### Crystals of space group P2/m that contain silicon: band gap, lattice parameter c, volume per atom and lattice parameter b

Listed here are 14 crystals of space group P2/m that contain silicon with their band gap, lattice parameter c, volume per atom and lattice parameter b, all calculated at the PBEsol level using SIESTA. These calculations say nothing about whether every crystal here can be made, and some are known only on paper.

| crystal | band gap (eV) | c (Å) | volume per atom (Å³) | b (Å) |
|---|---|---|---|---|
| Cd4SiSnO8 | 0.61 | 9.635 | 11.832 | 3.091 |
| Cu4SiSnO8 | 0.00 | 9.602 | 10.130 | 2.927 |
| Mg4SiSnO8 | 3.28 | 9.164 | 10.057 | 2.979 |
| Ti3SiO8 | 1.44 | 9.047 | 9.735 | 2.880 |
| ZrSi2GeO8 | 1.34 | 8.925 | 9.516 | 2.890 |
| HfSi2GeO8 | 1.81 | 8.880 | 9.432 | 2.885 |
| ZrSi3O8 | 1.21 | 8.869 | 9.065 | 2.827 |
| Si2GeSnO8 | 1.97 | 8.868 | 9.429 | 2.902 |
| Si3SnO8 | 2.60 | 8.820 | 8.981 | 2.840 |
| TiSi3O8 | 1.15 | 8.675 | 8.514 | 2.745 |
| Zr4Si3Ge | 0.00 | 7.609 | 18.033 | 3.916 |
| Hf4Si3Ge | 0.00 | 7.565 | 17.473 | 3.877 |
| Ti4Si3Ge | 0.00 | 7.560 | 14.654 | 3.621 |
| CuAu3Si4 | 0.00 | 6.563 | 16.851 | 3.863 |

For ZrSi3O8 and Si3SnO8 the volume per atom is almost equal (9.065 Å³, 8.981 Å³), whereas the band gap is 1.21 eV for one and 2.60 eV for the other. The band gap generally runs against the volume per atom: where one is larger, the other is usually smaller.

Compare Mg4SiSnO8 and TiSi3O8: 10.057 Å³ against 8.514 Å³ for the volume per atom, but 3.28 eV against 1.15 eV for the band gap, so the band gap of Mg4SiSnO8 is larger despite its larger volume per atom. The mean band gap is 1.54 eV for the 10 crystals that contain oxygen and 0.00 eV for the others.